## Crystals that contain copper: basal-plane Drude plasma energy, elastic constant C12, Poisson's ratio and elastic constant C44

I calculated the basal-plane Drude plasma energy, elastic constant C12, Poisson's ratio and elastic constant C44 for 7 crystals that contain copper with PBEsol, using GPAW, and put the results in the table below.

```
crystal,basal-plane Drude plasma energy (eV),C12 (GPa),Poisson's ratio,C44 (GPa)
Cu2PtW (P4/mmm),5.8,242.25,0.43,47.0
CuIr (WC type),6.8,217.64,0.34,62.5
TaCuIr2 (P4/mmm),3.7,204.97,0.31,157.6
Ti2CuRu (P4/mmm),4.2,148.20,0.34,70.7
TiCu (P4/mmm),6.9,137.96,0.40,89.3
AlCu2Ag (P-3m1),7.5,107.28,0.35,46.2
TaAl2Cu (P4/mmm),4.9,106.36,0.25,102.2
```

The basal-plane Drude plasma energy ranges from 3.7 eV for TaCuIr2 up to 7.5 eV for AlCu2Ag. Crystals with a higher basal-plane Drude plasma energy mostly have a lower elastic constant C44, though not in every case. It doesn't hold for TiCu and Cu2PtW. With 6.9 eV against 5.8 eV, TiCu has the higher basal-plane Drude plasma energy of the two, yet its elastic constant C44 (89.3 GPa) is higher than that of Cu2PtW (47.0 GPa).